r2SCAN calculations in the unnamed plane-wave code supplied the lattice parameter a and density of the 7 crystals of space group Pm-3m that contain sulfur in the following table. Unlike the other quantities, the mean atomic mass requires no calculation beyond the formula.

```
crystal	mean atomic mass (u)	a (Å)	density (g/cm³)
Ca3GeS	44.98	5.2317	2.6
Na3SI	45.59	5.2804	2.6
LuSc3S4	54.76	5.2550	5.0
Zn4Se3S	66.31	5.2568	6.1
CaSn3Se3S	83.15	5.9537	5.2
Cd3PbS4	84.08	5.5929	6.4
Lu3ZrS4	93.05	5.3304	8.2
```

On the whole, the mean atomic mass is higher where the lattice parameter a is larger. An exception is CaSn3Se3S: its lattice parameter a is larger than that of Lu3ZrS4 (5.9537 Å against 5.3304 Å), yet its mean atomic mass is lower (83.15 u against 93.05 u).